Computed density, formation energy and volume per atom for a set of crystals that contain arsenic

Here we look at 8 crystals that contain arsenic. Their density, formation energy and volume per atom, as listed below, are results of calculations with PBEsol, performed in VASP 6.6.1. The column of mean atomic masses requires no calculation of this kind, since it is determined by the formula alone.

| crystal | structure | density (g/cm³) | mean atomic mass (u) | formation energy (eV/atom) | volume per atom (Å³) |
|---|---|---|---|---|---|
| BiAs | wurtzite | 7.0 | 141.95 | 0.1358 | 33.55 |
| AlGaInSb2As | Pm | 5.1 | 88.33 | -0.1289 | 28.63 |
| AlGa3SbAs2P | Pm | 4.8 | 67.34 | -0.2861 | 23.41 |
| Al2Ga5As6P | R3m | 4.7 | 63.08 | -0.3605 | 22.39 |
| Al2Ga2SbAsP2 | P-4 | 4.1 | 56.51 | -0.3371 | 22.82 |
| Si3As4 | P31c | 4.0 | 54.85 | 0.1122 | 22.77 |
| Al5Ga3As5N3 | Cm | 4.3 | 47.54 | -0.3706 | 18.46 |
| AlAs2N3 | R3 | 4.6 | 36.47 | 0.1375 | 13.09 |

Among these crystals, the density is highest for BiAs and lowest for Si3As4, with values of 7.0 g/cm³ and 4.0 g/cm³ respectively. There is a general tendency for the density to be higher where the mean atomic mass is higher.

The trend does not hold for Al2Ga2SbAsP2 and AlAs2N3. Although the mean atomic mass of Al2Ga2SbAsP2 is higher (56.51 u compared with 36.47 u), its density of 4.1 g/cm³ is lower than the 4.6 g/cm³ of AlAs2N3. Why is Al2Ga2SbAsP2 less dense than AlAs2N3 when its atoms are heavier? Its atoms take up more room (22.82 Å³ against 13.09 Å³), and since density is the mean atomic mass divided by the volume per atom, this is enough to give Al2Ga2SbAsP2 the lower density.